# Memo on defect formation energy, maximum shift of a host atom and outward shift of the neighbours of point defects in crystals that contain oxygen

The table below lists the defect formation energy, maximum shift of a host atom and outward shift of the neighbours of 10 point defects in crystals that contain oxygen, which I calculated with PBE in Quantum ESPRESSO 7.5.

| crystal | crystal structure | defect | defect formation energy (eV) | max. shift of a host atom (Å) | mean outward shift of neighbours (Å) |
|---|---|---|---|---|---|
| InAgO2 | R-3m | Ag vacancy, cell of 27 atoms | 1.38 | 0.05 | 0.0 |
| Ba2NbAlO6 | P4/mmm | O vacancy (next to 2 Nb), cell of 29 atoms | 5.53 | 0.08 | 0.1 |
| KTaO3 | P4/mmm | O vacancy (site 1 of 2), −1% biaxial strain in the (001) plane, cell of 29 atoms | 6.09 | 0.09 | 0.0 |
| CoPtO2 | R-3m | Pt-on-Co antisite, cell of 28 atoms | 3.23 | 0.10 | 0.1 |
| MgZnCdO3 | P-3m1 | O vacancy (next to 6 Mg), cell of 47 atoms | 5.65 | 0.10 | 0.1 |
| HfNbO4 | P-4m2 | Hf-on-Nb antisite, cell of 24 atoms | -3.48 | 0.12 | 0.1 |
| Li2TaNbO6 | R3 | Li vacancy (site 1 of 2), cell of 39 atoms | 4.97 | 0.13 | 0.1 |
| GaInO3 | R-3 | In-on-Ga antisite, cell of 40 atoms | 0.81 | 0.15 | 0.1 |
| YAuO2 | P6_3/mmc | Y-on-Au antisite, −1.5% biaxial strain in the (0001) plane, cell of 32 atoms | -2.46 | 0.18 | 0.1 |
| AlGaO3 | R3c | Ga vacancy, cell of 39 atoms | 8.44 | 0.23 | 0.2 |

The Ga vacancy in AlGaO3 has the largest maximum shift of a host atom in the table, at 0.23 Å, and the Ag vacancy in InAgO2 the smallest maximum shift of a host atom, at 0.05 Å. Sorting the table by outward shift of the neighbours puts most crystals in a similar order by maximum shift of a host atom, so a larger outward shift of the neighbours usually means a larger maximum shift of a host atom. Not every crystal fits. Compared with the O vacancy in KTaO3, the O vacancy in Ba2NbAlO6 has a larger outward shift of the neighbours (0.1 Å versus 0.0 Å) but a smaller maximum shift of a host atom (0.08 Å versus 0.09 Å).